## Table of volume per atom and maximum zone-centre phonon frequency without LO shift for crystals of four elements

We consider 13 crystals of four elements. For each of them, volume per atom and maximum zone-centre phonon frequency without LO shift were calculated with MACE-MPA-0, using MACE 0.3.16. These results do not show which crystals can actually be made. Some of the crystals are known only from calculations.

| crystal | structure | volume per atom (Å³) | max. phonon at Γ, no LO shift (cm⁻¹) |
|---|---|---|---|
| HfTi2VO8 | Imm2 | 11.200 | 754.14 |
| CsScSO | Pmm2 | 27.859 | 372.34 |
| MgZn2Cd2Te5 | C2/m | 26.712 | 175.50 |
| LaAl2BiO6 | R32 | 11.214 | 705.63 |
| Li4ZnIn2Co | R3m | 16.058 | 369.86 |
| BaSrHf2O6 | Amm2 | 14.490 | 705.05 |
| Sc3InSe2O4 | Amm2 | 15.309 | 645.30 |
| Ba2MnRuBi4 | I-4m2 | 31.819 | 155.15 |
| TiCuAgW | P4mm | 15.588 | 188.17 |
| La2AgAu4Sn | R-3m | 23.606 | 107.84 |
| CaTi2PbO6 | I-42m | 12.068 | 777.05 |
| Ta3VWC5 | Imm2 | 10.680 | 656.64 |
| ScNbIr6B | F-43m | 14.376 | 651.38 |

A tendency appears when we sort by the maximum zone-centre phonon frequency without LO shift. As the maximum zone-centre phonon frequency without LO shift becomes higher, the volume per atom mostly becomes smaller. CaTi2PbO6 and Ta3VWC5 run against this tendency. Although CaTi2PbO6 has the higher maximum zone-centre phonon frequency without LO shift (777.05 cm⁻¹, compared with 656.64 cm⁻¹ for Ta3VWC5), its volume per atom of 12.068 Å³ is larger than the 10.680 Å³ of Ta3VWC5. Two crystals can match in the maximum zone-centre phonon frequency without LO shift and still differ in the volume per atom. For CsScSO and Li4ZnIn2Co the maximum zone-centre phonon frequencies without LO shift are 372.34 cm⁻¹ and 369.86 cm⁻¹. The volumes per atom are 27.859 Å³ and 16.058 Å³.